The work function and density of states near the Fermi level of 6 films with (11-20) faces were calculated with r2SCAN in the unnamed plane-wave code, and the results are collected in the following table. The crystal structures used here had previously been relaxed with LDA.

| crystal | crystal structure | film | work function (eV) | DOS within 0.2 eV of the Fermi level (states/eV per atom) |
|---|---|---|---|---|
| TaNbC2(11-20) | P-6m2 | 9.0 Å | 3.9 | 0.5 |
| HfTiTaN3(11-20) | P3m1 | 6.1 Å | 3.3 | 0.5 |
| WMoN2(11-20) | P3m1 | 8.7 Å | 4.1 | 0.5 |
| CaMn2AsP(11-20) | P3m1 | 3.7 Å | 3.5 | 0.6 |
| NiCu3(11-20) | R-3m | 4.9 Å | 4.4 | 0.7 |
| CoPt(11-20) | R-3m | 8.0 Å | 4.8 | 1.0 |

The largest work function in the table belongs to CoPt(11-20) (4.8 eV), the smallest work function to HfTiTaN3(11-20) (3.3 eV). Density of states near the Fermi level and work function are positively correlated in this set: crystals whose density of states near the Fermi level is higher mostly have a larger work function. CaMn2AsP(11-20) and WMoN2(11-20) run counter to this tendency. With 0.6 states/eV per atom, CaMn2AsP(11-20) has a higher density of states near the Fermi level than WMoN2(11-20) with 0.5 states/eV per atom, but a smaller work function: 3.5 eV compared with 4.1 eV.